In the table that follows, 12 crystals of space group P6_3/mcm are listed together with their mean nearest-neighbour distance, density and formation energy. These values were not measured but calculated, with PBEsol in VASP 6.6.1.

\begin{tabular}{lrrr}
\hline
crystal & mean nearest-neighbour distance (Å) & density (g/cm³) & formation energy (eV/atom) \\
\hline
Zr5AgSn3 & 2.9009 & 8.0 & -0.5783 \\
Ta5As6 & 2.5784 & 11.3 & -0.2351 \\
Zr3Nb2Al3 & 2.7784 & 6.0 & -0.3726 \\
Nb5C6 & 2.1928 & 6.9 & -0.1412 \\
La5As3 & 3.0550 & 6.9 & -1.1367 \\
Hf5CoSn3 & 2.7424 & 12.2 & -0.4734 \\
Y5Sb3 & 3.0503 & 6.3 & -1.0247 \\
Zr5AuSn3 & 2.8863 & 8.8 & -0.6701 \\
Ba5Bi3 & 3.5432 & 6.3 & -0.9132 \\
Zr5CuSn3 & 2.8137 & 7.9 & -0.6157 \\
Sr5Bi3 & 3.3596 & 5.9 & -0.9179 \\
Ta5C6 & 2.1899 & 12.6 & -0.2025 \\
\hline
\end{tabular}

The largest mean nearest-neighbour distance in the table was that of Ba5Bi3, 3.5432 Å, and the smallest was that of Ta5C6, 2.1899 Å. The mean nearest-neighbour distance and the formation energy largely ran against each other: a larger mean nearest-neighbour distance usually came with a lower formation energy. One exception was Ba5Bi3: its mean nearest-neighbour distance was larger than that of La5As3 (3.5432 Å against 3.0550 Å), yet its formation energy, -0.9132 eV/atom, was higher than the -1.1367 eV/atom of La5As3. No consistent rise or fall of the mean nearest-neighbour distance appeared in the series Zr5CuSn3 2.8137 Å, Zr5AgSn3 2.9009 Å, Zr5AuSn3 2.8863 Å, although only one element changed, down its group.